**Values of Young's modulus, longitudinal speed of sound, Debye temperature and bulk modulus in crystals that contain indium**

Here are 21 crystals that contain indium with their Young's modulus, longitudinal speed of sound, Debye temperature and bulk modulus. The values were calculated with MACE-MPA-0, using MACE.

| crystal | Young's modulus (GPa) | longitudinal speed of sound (km/s) | elastic Debye temperature (K) | bulk modulus (GPa) |
|---|---|---|---|---|
| Al3InO6 (R32) | 275 | 8.41 | 723 | 207.87 |
| Y3InO (Pm-3m) | 114 | 4.75 | 328 | 70.73 |
| Ga3InB2P6 (C2) | 106 | 5.74 | 404 | 78.59 |
| In4SiO8 (C2/m) | 104 | 5.09 | 366 | 96.64 |
| AlIn2AsN2 (Imm2) | 97 | 5.12 | 325 | 100.32 |
| In3O4 (Fd-3m) | 91 | 4.88 | 308 | 110.24 |
| Al3In2As3P2 (Imm2) | 86 | 5.40 | 326 | 75.13 |
| Al2Ga2InAs4P (Cm) | 84 | 5.07 | 312 | 70.41 |
| Al4In3As3P4 (R3m) | 84 | 5.47 | 328 | 75.48 |
| AlGaIn3As2P3 (Pm) | 75 | 4.83 | 286 | 66.23 |
| Al2In2SbP3 (Pm) | 73 | 5.07 | 296 | 67.77 |
| AlIn3SbAsP2 (Cm) | 67 | 4.48 | 256 | 60.34 |
| In2Ni3Au2 (Cm) | 63 | 3.29 | 186 | 90.50 |
| Na3InO2 (Pmmm) | 59 | 4.49 | 339 | 35.35 |
| Al2In4Sb3P3 (P3m1) | 59 | 4.26 | 238 | 54.41 |
| AlIn3SbAs3 (R3m) | 58 | 4.01 | 224 | 52.22 |
| Mn2ZnIn8Cu (P422) | 55 | 3.24 | 199 | 52.34 |
| Mg3InB (Pm-3m) | 54 | 4.95 | 304 | 56.07 |
| AlIn2Sb3 (P3m1) | 49 | 3.66 | 198 | 42.73 |
| BaInAuAs2 (P3m1) | 48 | 3.08 | 177 | 41.75 |
| InSb (rock salt) | 48 | 3.19 | 177 | 45.97 |

The Young's modulus and the bulk modulus mostly move together in this table, with a higher Young's modulus usually meaning a higher bulk modulus. The tendency does not hold for Al2Ga2InAs4P and In2Ni3Au2. Although Al2Ga2InAs4P has a higher Young's modulus (84 GPa against 63 GPa), its bulk modulus (70.41 GPa) is lower than that of In2Ni3Au2 (90.50 GPa). Averaged over the 5 crystals that contain oxygen, the Young's modulus is 129 GPa. For the remaining crystals the mean is 69 GPa.